**Crystals that contain aluminium: minimum direct gaps**

None of the numbers in this table were measured. They are the minimum direct gaps of 20 crystals that contain aluminium, computed with LDA in ABINIT. Before these calculations, each structure was relaxed with another method, r2SCAN. One column is different in kind: the mean atomic mass is simply worked out from the formula of each crystal.

```
crystal,mean atomic mass (u),minimum direct gap (eV)
Al2O3 (R-3c),20.39,6.26
Al2O3 (C2/m),20.39,4.98
Al2O3 (Cmcm),20.39,4.68
AlN (wurtzite),20.49,4.28
AlSbO4 (I-4),35.46,3.18
Cs2AlGaS4 (C2),61.35,2.94
ScAlGa2N4 (Pm),33.43,2.78
YAl4N5 (I4/m),26.69,2.59
BaZrAl2O6 (P4/mmm),37.85,2.09
ScNb2AlO8 (C222),32.15,1.87
Al3GaP4 (Cm),34.32,1.78
Al2InP3 (I-4m2),43.62,1.66
Al2CO (P-4m2),20.49,1.23
Al3GaInP5 (R3m),42.04,1.19
Sc2AlInN4 (Cmmm),35.97,0.84
Al3SbAsP (Cm),51.43,0.82
AlIn4P5 (I-4m2),64.11,0.77
Al2SbAs (P-4m2),62.66,0.60
Al4PN3 (Pm),22.62,0.56
Al2InSb3 (I-4m2),89.01,0.55
```

The minimum direct gap ranges from 0.55 eV for Al2InSb3 up to 6.26 eV for Al2O3 (R-3c). As a rule of thumb, the minimum direct gap runs against the mean atomic mass here. A crystal whose mean atomic mass is higher mostly has a minimum direct gap that is smaller. Compare Cs2AlGaS4 and Al4PN3: the mean atomic mass is higher for Cs2AlGaS4 (61.35 u, against 22.62 u), while the minimum direct gap is larger (2.94 eV, against 0.56 eV). Although AlSbO4 and Sc2AlInN4 share almost the same mean atomic mass, 35.46 u and 35.97 u, the minimum direct gap of AlSbO4 is 3.18 eV and that of Sc2AlInN4 is 0.84 eV.